Transverse speed of sound and maximum zone-centre phonon frequency without LO shift in crystals of space group Imm2

The table below lists the transverse speed of sound and maximum zone-centre phonon frequency without LO shift of 16 crystals of space group Imm2, all calculated with PET-OMat-S in UPET 0.3.1.

| crystal | transverse speed of sound (km/s) | max. phonon at Γ, no LO shift (cm⁻¹) |
|---|---|---|
| VMoN2 | 5.194 | 639.85 |
| ZrVN2 | 4.794 | 620.79 |
| ZrV2CN2 | 4.551 | 652.33 |
| TiTa3NbC5 | 3.967 | 633.67 |
| Hf2NbCN2 | 3.552 | 623.48 |
| HfWN2 | 3.405 | 550.91 |
| TaNbAsP | 3.288 | 366.53 |
| Al4GaAs5 | 3.200 | 355.78 |
| CoPdRuSi6 | 3.182 | 418.72 |
| AlGaInAs3 | 2.627 | 348.16 |
| Ta2GeTe | 2.356 | 242.48 |
| BeHg2S3 | 1.939 | 521.08 |
| Zn4CdTe4Se | 1.922 | 199.11 |
| GaIn2Sb3 | 1.899 | 191.01 |
| CuAuSn2 | 1.707 | 213.46 |
| Hg5Te4Se | 1.365 | 146.16 |

The maximum zone-centre phonon frequency without LO shift ranges from 146.16 cm⁻¹ for Hg5Te4Se up to 652.33 cm⁻¹ for ZrV2CN2. There is a general tendency in the table for a higher maximum zone-centre phonon frequency without LO shift to go along with a higher transverse speed of sound. The tendency does not hold everywhere. Compared with Al4GaAs5, BeHg2S3 has a higher maximum zone-centre phonon frequency without LO shift (521.08 cm⁻¹ against 355.78 cm⁻¹) but a lower transverse speed of sound (1.939 km/s against 3.200 km/s).